# The effective hole mass, longitudinal speed of sound and Debye temperature of crystals of four elements

This table gives the effective hole mass, longitudinal speed of sound and Debye temperature of 9 crystals of four elements. The figures were calculated, using LDA within the unnamed code.

```
crystal	hole mass (mₑ)	longitudinal speed of sound (km/s)	elastic Debye temperature (K)
Sc3GaInN5 (R3m)	0.6	7.964	665.8
Y2ScInN4 (R-3m)	0.6	7.348	598.2
LaScNb2O8 (C2)	1.9	6.474	463.1
ScInCdO4 (R3m)	2.0	5.905	357.1
Ga3InSbP3 (R3m)	0.3	5.097	336.4
Zn2HgSeS2 (Cm)	0.2	4.252	254.3
Mg2HgSeS2 (Cm)	0.4	4.224	224.1
ZnCd2Te2Se (Imm2)	0.1	3.579	189.8
CsPbBr2Cl (P4/mmm)	0.1	2.878	143.1
```

The highest Debye temperature in the table belongs to Sc3GaInN5, at 665.8 K, and the lowest to CsPbBr2Cl, at 143.1 K. In this set the longitudinal speed of sound and the Debye temperature put the crystals in one and the same order.

A word of caution: calculations like these cannot establish that every crystal listed can be made, and some exist only on paper.